We calculated the degrees of spin polarisation near the Fermi level of 7 crystals that contain iron. The method was WC, and the program was Quantum ESPRESSO. Before these calculations, all structures had been relaxed with PBEsol. Unlike the other columns, the mean atomic mass is not computed. It is fixed by the composition.

```
crystal            degree of spin polarisation (%)  mean atomic mass (u)
NaFeF3 (Cmcm)                                100.0                  27.2
FeCoB2 (Pmc2_1)                               64.8                  34.1
Fe4CoNi3 (I4/mmm)                             42.6                  57.3
MnFeCoNi5 (Pmm2)                              21.3                  57.9
AlFeBi2O6 (C2/m)                              59.4                  59.7
InFe2Co4Si (R-3m)                             29.1                  61.3
KFe2Sb2 (I4/mmm)                              12.4                  78.9
```

Degree of spin polarisation near the Fermi level and mean atomic mass tend to move in opposite directions. Where the degree of spin polarisation near the Fermi level is higher, the mean atomic mass is usually lower. Compare AlFeBi2O6 with Fe4CoNi3. The degree of spin polarisation near the Fermi level is 59.4 % for AlFeBi2O6 and 42.6 % for Fe4CoNi3. The mean atomic mass, however, is 59.7 u for AlFeBi2O6 and 57.3 u for Fe4CoNi3, so that of AlFeBi2O6 is higher.